For 9 crystals of four elements, the static permittivity and minimum direct gap were calculated with PBEsol, using VASP, and the results are collected in the following table. Some of these crystals exist only on paper, and calculations of this kind do not show whether all of them can be made.

<table>
<tr><th>crystal</th><th>static relative permittivity</th><th>minimum direct gap (eV)</th></tr>
<tr><td>K2SrTa2O7 (I4/mmm)</td><td>43.15</td><td>2.44</td></tr>
<tr><td>Zr2HfGeO8 (P2/m)</td><td>27.73</td><td>1.84</td></tr>
<tr><td>LiHfAlPd (F-43m)</td><td>27.62</td><td>1.33</td></tr>
<tr><td>Ba2ZrGeO6 (Fm-3m)</td><td>24.98</td><td>3.95</td></tr>
<tr><td>LaScAl2O6 (P-3m1)</td><td>21.67</td><td>3.89</td></tr>
<tr><td>CdSi2SnO6 (C2/c)</td><td>13.74</td><td>3.15</td></tr>
<tr><td>Mg2HfSnO6 (R3)</td><td>13.67</td><td>3.45</td></tr>
<tr><td>AlGa2AsP2 (I-4m2)</td><td>12.72</td><td>1.35</td></tr>
<tr><td>AlAgSiS4 (I-4)</td><td>8.02</td><td>3.01</td></tr>
</table>

- Ba2ZrGeO6 shows the largest minimum direct gap in the table (3.95 eV), while the smallest belongs to LiHfAlPd (1.33 eV).
- Knowing the minimum direct gap of a crystal in this table does not allow a reliable estimate of its static permittivity.
- With minimum direct gap values of 1.33 eV and 1.35 eV, LiHfAlPd and AlGa2AsP2 are close in this respect. Their static permittivities, 27.62 and 12.72, are not.